Here are 8 crystals of space group Pm that contain selenium. We calculated their effective hole mass, minimum direct gap and effective electron mass with LDA, using PySCF 2.15.1. Before these runs, the structures had already been relaxed, using rev-vdW-DF2. Don't count the mean atomic mass as a result. It comes from the formula alone. We cannot tell from these calculations whether each crystal can actually be made. Some exist only on paper.

```json
[
  {"crystal": "Sn4TeSeS2", "mean atomic mass (u)": 93.19, "hole mass (mₑ)": 0.7, "minimum direct gap (eV)": 0.76, "electron mass (mₑ)": 0.2},
  {"crystal": "Ge4Se3S", "mean atomic mass (u)": 69.94, "hole mass (mₑ)": 0.5, "minimum direct gap (eV)": 0.92, "electron mass (mₑ)": 0.2},
  {"crystal": "Ge4SeS3", "mean atomic mass (u)": 58.21, "hole mass (mₑ)": 0.4, "minimum direct gap (eV)": 1.06, "electron mass (mₑ)": 0.2},
  {"crystal": "SnPbSeS", "mean atomic mass (u)": 109.24, "hole mass (mₑ)": 0.4, "minimum direct gap (eV)": 0.72, "electron mass (mₑ)": 0.2},
  {"crystal": "Ge3SnSe4", "mean atomic mass (u)": 81.56, "hole mass (mₑ)": 0.3, "minimum direct gap (eV)": 0.76, "electron mass (mₑ)": 0.2},
  {"crystal": "Ge3SnTeSe3", "mean atomic mass (u)": 87.64, "hole mass (mₑ)": 0.3, "minimum direct gap (eV)": 0.52, "electron mass (mₑ)": 0.3},
  {"crystal": "Sn4SeS3", "mean atomic mass (u)": 81.25, "hole mass (mₑ)": 0.3, "minimum direct gap (eV)": 0.80, "electron mass (mₑ)": 0.2},
  {"crystal": "Sn4TeSe2S", "mean atomic mass (u)": 99.06, "hole mass (mₑ)": 0.2, "minimum direct gap (eV)": 0.68, "electron mass (mₑ)": 0.2}
]
```

Put the mean atomic mass next to the minimum direct gap. Mostly, when one goes up, the other goes down. The trend isn't perfect. Compare SnPbSeS with Ge3SnTeSe3. Mean atomic mass: 109.24 u and 87.64 u. Minimum direct gap: 0.72 eV and 0.52 eV. So SnPbSeS has the higher mean atomic mass, but its minimum direct gap is larger. There are 3 crystals here that contain tellurium. On average their minimum direct gap is 0.65 eV, against 0.85 eV for the remaining ones.